# Computed density of states near the Fermi level and substitution energy of point defects in crystals that contain titanium

Using the unnamed code at the r2SCAN level, we obtain the density of states near the Fermi level and substitution energy of 9 point defects in crystals that contain titanium, listed in the table.

\begin{tabular}{lrrrr}
\hline
crystal & crystal structure & defect & DOS within 0.4 eV of the Fermi level (states/eV per atom) & substitution energy (eV) \\
\hline
Ti2Sn & P6\_3/mmc & Zr-doped, cell of 36 atoms & 0.77 & -0.2 \\
Ti2Cu & I4/mmm & Co-doped, cell of 27 atoms & 0.67 & -0.1 \\
TiIr3 & Cu3Au type & Ta-doped, cell of 32 atoms & 0.66 & 0.1 \\
Ti & Cmmm & Sc-doped, +3\% biaxial strain in the (10-10) plane, cell of 36 atoms & 1.02 & 0.1 \\
Ti3AlC2 & P6\_3/mmc & Hf-doped, cell of 48 atoms & 0.29 & 0.3 \\
ZrTiSi2 & Pmn2\_1 & Al-doped, cell of 32 atoms & 0.37 & 0.8 \\
TiPt3 & P6\_3/mmc & V-doped, cell of 32 atoms & 0.55 & 1.7 \\
Ti4C3N & R-3m & S-doped, cell of 32 atoms & 0.22 & 2.2 \\
ZrHfTi2N4 & C2/m & Bi-doped, cell of 32 atoms & 0.37 & 8.4 \\
\hline
\end{tabular}

The density of states near the Fermi level spans from 0.22 states/eV per atom for S-doped Ti4C3N to 1.02 states/eV per atom for Sc-doped Ti. In most cases a higher substitution energy comes with a lower density of states near the Fermi level. V-doped TiPt3 departs from this tendency. Its substitution energy is higher than that of Hf-doped Ti3AlC2 (1.7 eV against 0.3 eV), but its density of states near the Fermi level is higher (0.55 states/eV per atom against 0.29 states/eV per atom).

The protocol considers neutral defects only and references their energies to the pure elements for the exchanged atoms.